I ran r2SCAN calculations in VASP 6.6.1 for 17 crystals that contain barium, and the table gives their longitudinal speed of sound, maximum zone-centre phonon frequency without LO shift, Young's modulus and transverse speed of sound.

\begin{tabular}{lrrrr}
\hline
crystal & longitudinal speed of sound (km/s) & max. phonon at Γ, no LO shift (cm⁻¹) & Young's modulus (GPa) & transverse speed of sound (km/s) \\
\hline
Ba3P (P6\_3/mcm) & 2.3 & 255.18 & 12 & 1.2 \\
BaAgBi (P6\_3/mmc) & 3.1 & 122.00 & 61 & 1.8 \\
Ba2Si (antifluorite) & 3.2 & 164.74 & 31 & 1.8 \\
BaTe (rock salt) & 3.3 & 93.89 & 45 & 1.9 \\
BaH2 (Pnma) & 3.7 & 982.45 & 46 & 2.1 \\
BaSe (rock salt) & 3.8 & 107.82 & 58 & 2.2 \\
Ba5Se4S (Immm) & 3.9 & 194.28 & 59 & 2.2 \\
BaCu2S2 (I4/mmm) & 4.5 & 297.06 & 87 & 2.4 \\
BaGeF6 (R-3m) & 4.5 & 626.82 & 74 & 2.4 \\
BaPbO3 (Imma) & 4.6 & 613.86 & 112 & 2.3 \\
BaAl2 (cubic Laves) & 4.6 & 242.19 & 79 & 2.8 \\
BaSi2 (P4\_332) & 5.1 & 351.15 & 95 & 3.0 \\
Ba2TiPbO6 (P4mm) & 5.7 & 719.26 & 194 & 3.3 \\
BaWO3 (cubic perovskite) & 6.1 & 576.36 & 258 & 3.3 \\
Ba2YNbO6 (Fm-3m) & 6.6 & 808.16 & 214 & 3.7 \\
Ba2HfTiO6 (Fm-3m) & 6.7 & 790.64 & 279 & 3.9 \\
Ba2ZrTiO6 (Fm-3m) & 7.2 & 782.60 & 267 & 4.2 \\
\hline
\end{tabular}

Of the crystals in the table, BaH2 has the highest maximum zone-centre phonon frequency without LO shift, at 982.45 cm⁻¹, and BaTe has the lowest maximum zone-centre phonon frequency without LO shift, at 93.89 cm⁻¹. Crystals with a higher longitudinal speed of sound mostly have a higher maximum zone-centre phonon frequency without LO shift as well. The tendency does not hold for BaSi2 and BaH2. With 5.1 km/s against 3.7 km/s, BaSi2 has the higher longitudinal speed of sound, but its maximum zone-centre phonon frequency without LO shift, 351.15 cm⁻¹, is lower than that of BaH2, 982.45 cm⁻¹. The 6 crystals that contain oxygen have a mean maximum zone-centre phonon frequency without LO shift of 715.15 cm⁻¹, the others a mean of 312.51 cm⁻¹.